Values of band gap, mean nearest-neighbour distance and estimated Vickers hardness for crystals of three elements

Below are 15 crystals of three elements with their band gap, mean nearest-neighbour distance and estimated Vickers hardness. All values were calculated with r2SCAN+rVV10 using VASP.

```
crystal,band gap (eV),mean nearest-neighbour distance (Å),estimated Vickers hardness (GPa)
GaIn3N4 (P-43m),0.28,2.04,9.4
Al3P2N (P3m1),0.56,2.13,8.3
Si5Ge2C (P-42m),0.00,2.14,11.6
Ga3P2N (P3m1),0.00,2.15,9.0
In4AsN3 (P-43m),0.00,2.25,6.0
Ga3AsP2 (P3m1),1.63,2.37,8.2
Al3AsP2 (P3m1),1.63,2.38,7.5
Al3As2P (I-4m2),1.74,2.41,7.1
GaIn3P4 (P-43m),1.26,2.44,5.9
Al3SbAs2 (I-4m2),1.43,2.50,5.9
GaIn3As4 (Pmm2),0.21,2.54,4.8
In3AsP2 (P3m1),0.65,2.56,4.9
In4AsP3 (P-43m),0.81,2.56,4.9
SiGeSn2 (P-4m2),0.29,2.62,5.9
InAlSb2 (P-4m2),0.99,2.72,4.0
```

Among these, Si5Ge2C has the highest estimated Vickers hardness (11.6 GPa) and InAlSb2 has the lowest estimated Vickers hardness (4.0 GPa). On the whole, a higher estimated Vickers hardness goes along with a smaller mean nearest-neighbour distance in this table. Compare SiGeSn2 with GaIn3As4. Although the estimated Vickers hardness of SiGeSn2 is higher (5.9 GPa against 4.8 GPa), its mean nearest-neighbour distance is larger, at 2.62 Å against 2.54 Å. The 7 crystals that contain indium have a mean estimated Vickers hardness of 5.7 GPa, the others one of 7.9 GPa.